Hydrogen interstitials in crystals that contain selenium and their maximum shift of a host atom and defect formation energy

The maximum shift of a host atom and defect formation energy shown here for 8 hydrogen interstitials in crystals that contain selenium were obtained by calculation, with PET-OMat-S+D3(BJ) as the method and UPET as the program.

| crystal | crystal structure | defect | max. shift of a host atom (Å) | defect formation energy (eV) |
|---|---|---|---|---|
| Se | P3_221 | H interstitial, cell of 28 atoms | 0.2 | 0.766 |
| Bi2Sb2Te3Se3 | R3m | H interstitial, cell of 31 atoms | 0.3 | 0.949 |
| BiSb3Te5Se | Cm | H interstitial, cell of 31 atoms | 0.3 | 0.822 |
| SnSe2 | P6_3mc | H interstitial, −3% biaxial strain in the (0001) plane, cell of 25 atoms | 0.3 | 0.471 |
| InSe | P-6m2 | H interstitial, −2% biaxial strain in the (0001) plane, cell of 33 atoms | 0.5 | 0.949 |
| BeSe | zinc blende | H interstitial, cell of 55 atoms | 0.6 | 2.182 |
| MgCdSe2 | P3m1 | H interstitial, cell of 37 atoms | 0.7 | 1.561 |
| Mg3H4Se5 | P-3m1 | H interstitial, cell of 37 atoms | 2.8 | 0.419 |

We see no systematic link between the defect formation energy and the maximum shift of a host atom among these crystals. The maximum shift of a host atom spans from 0.2 Å for the H interstitial in Se up to 2.8 Å for the H interstitial in Mg3H4Se5. We treat the defects as neutral, with energies for atoms exchanged with the pure elements.